Crystals that contain platinum: density of states near the Fermi level and Fermi velocity

Calculated values of density of states near the Fermi level and Fermi velocity are given for 9 crystals that contain platinum. The calculations used WC in GPAW 26.7.0. Structures come from an earlier relaxation with r2SCAN. The mean atomic mass is not a calculated result but follows from the formula.

```
crystal,structure,DOS within 0.2 eV of the Fermi level (states/eV per atom),mean Fermi velocity (×10⁵ m/s),mean atomic mass (u)
NbCo2Pt,Heusler,1.5,2.0,101.5
PtGeTeSe,P4/mmm,0.4,9.8,118.6
TiPt,CsCl type,1.4,4.0,121.5
TiPt,Pmma,1.0,3.3,121.5
CoPtW2,Pmm2,0.6,4.4,155.4
Pt2Mo,Immm,0.6,5.3,162.0
AgPtW2,Pmm2,0.5,4.2,167.7
PtIrW2,Pmm2,0.5,5.2,188.7
AuPt3,Cmmm,1.2,3.8,195.6
```

PtGeTeSe has the highest Fermi velocity (9.8 ×10⁵ m/s), while NbCo2Pt has the lowest Fermi velocity (2.0 ×10⁵ m/s). As a tendency, a higher Fermi velocity goes with a lower density of states near the Fermi level. TiPt (CsCl type) and TiPt (Pmma) run against this: TiPt (CsCl type) has the higher Fermi velocity (4.0 ×10⁵ m/s against 3.3 ×10⁵ m/s), yet its density of states near the Fermi level is higher, 1.4 states/eV per atom against 1.0 states/eV per atom. A further exception is Pt2Mo against AgPtW2. Pt2Mo has the higher Fermi velocity (5.3 ×10⁵ m/s against 4.2 ×10⁵ m/s), yet its density of states near the Fermi level, at 0.6 states/eV per atom, is higher than the 0.5 states/eV per atom of AgPtW2.